# Table of gap between filled and empty levels and maximum atomic spin moment: point defects in crystals that contain vanadium

The table lists 10 point defects in crystals that contain vanadium with their gap between filled and empty levels and maximum atomic spin moment, all calculated with r2SCAN in VASP.

| crystal | crystal structure | defect | gap between filled and empty levels (eV) | max. spin moment of an atom (μB) |
|---|---|---|---|---|
| LiVMnO4 | Cmcm | 4.17% N | 0.385 | 4.4 |
| VMnCuO4 | Cmcm | Sn-doped, cell of 28 atoms | 0.000 | 4.4 |
| Mg2VBr6 | P-31m | 5.56% Se | 0.567 | 2.7 |
| Li6VCl8 | Fm-3m | Cl vacancy (6-fold site), cell of 29 atoms | 0.552 | 2.6 |
| VS2O8 | R3 | N-doped, cell of 33 atoms | 0.665 | 1.0 |
| BiVO4 | I4_1/amd | 12.5% W | 0.478 | 0.9 |
| CaV2O6 | C2/m | Sn-doped, cell of 27 atoms | 1.156 | 0.7 |
| Ba3V2O8 | R-3m | Zr-doped, cell of 26 atoms | 0.745 | 0.4 |
| Na3VO4 | I-42m | Zr-doped, cell of 32 atoms | 0.000 | 0.2 |
| Sr3V2O8 | R-3m | Rb-doped, cell of 52 atoms | 0.000 | 0.1 |

Knowing the gap between filled and empty levels of a crystal in this set says little about its maximum atomic spin moment.